This table holds calculated electron affinity and ionisation energy for 6 films with (10-10) faces that contain sulfur. The method was PBE, and the program was VASP. Geometry relaxation was done separately, using PBEsol.

```
crystal           crystal structure    film  electron affinity (eV)  ionisation energy (eV)
Al6SeC3S2(10-10)               P31m  15.5 Å                     3.2                     4.7
CdS(10-10)                 wurtzite  10.7 Å                     4.4                     5.9
HgS(10-10)                   P6_3mc  10.8 Å                     4.9                     5.0
Pb4SeS3(10-10)                 R-3m   6.1 Å                     4.1                     4.5
Sn3Se2S(10-10)                P-3m1  10.8 Å                     4.2                     4.5
ZnS(10-10)                 wurtzite  13.1 Å                     3.6                     5.9
```

Sorting by electron affinity does not sort the ionisation energy in any clear way.